### Results for films that contain bromine: work function, surface energy and density of states near the Fermi level

Listed here are the work function, surface energy and density of states near the Fermi level of 6 films that contain bromine. Each value was computed with PBEsol in GPAW 26.7.0.

```
crystal          crystal structure    film  work function (eV)  surface energy (J/m²)  DOS within 0.2 eV of the Fermi level (states/eV per atom)
Rb2SbBr6(111)                Fm-3m  18.4 Å                5.41                   0.06                                                      0.323
Cu2SeBr(11-20)                 R3m   7.7 Å                5.32                   0.31                                                      0.537
Co2PBr(11-20)                P-6m2   8.0 Å                5.25                   0.79                                                      0.743
Cu2AsBr(11-20)                P3m1   8.9 Å                4.98                   0.12                                                      0.517
ZnCoAsBr(11-20)                R3m   3.5 Å                4.62                   0.45                                                      0.616
CsZrBr3(10-10)            P6_3/mmc   6.9 Å                2.58                   0.10                                                      0.501
```

Sorted by surface energy, the crystals fall in exactly the same order as sorted by density of states near the Fermi level.